### Results for crystals of space group R3c that contain oxygen: maximum zone-centre phonon frequency without LO shift, lattice parameter c and volume per atom

Below are 14 crystals of space group R3c that contain oxygen with their maximum zone-centre phonon frequency without LO shift, lattice parameter c and volume per atom. The values come from calculations with MACE-MPA-0+D3(BJ), run in MACE.

```
crystal,"max. phonon at Γ, no LO shift (cm⁻¹)",c (Å),volume per atom (Å³)
NaNbO3,902.4,13.882,12.26
NaSbO3,803.5,13.386,11.59
MgTiO3,802.3,13.844,10.34
NbCuO3,759.8,14.311,11.39
HfZnO3,746.6,14.289,11.71
ScAlO3,717.7,13.170,9.79
ZrZnO3,713.6,14.419,11.97
AlInO3,673.0,13.401,10.32
NaBiO3,670.9,14.261,13.42
ScBiO3,639.0,14.518,13.85
LuGaO3,636.2,13.852,11.33
YScO3,626.2,14.457,12.93
GaInO3,623.7,13.907,11.21
ScInO3,623.5,14.515,12.39
```

Most pairs of crystals follow one pattern. The one with the larger volume per atom also has the larger lattice parameter c. An exception is NaNbO3. It has a larger volume per atom than NbCuO3 (12.26 Å³ and 11.39 Å³), yet a smaller lattice parameter c (13.882 Å and 14.311 Å). NaSbO3 against GaInO3 is a further exception. For NaSbO3 the volume per atom is 11.59 Å³, for GaInO3 it is 11.21 Å³, so NaSbO3 has the larger volume per atom. The lattice parameter c of NaSbO3 is 13.386 Å, which is smaller than 13.907 Å. The lattice parameter c is largest for ScBiO3 (14.518 Å) and smallest for ScAlO3 (13.170 Å).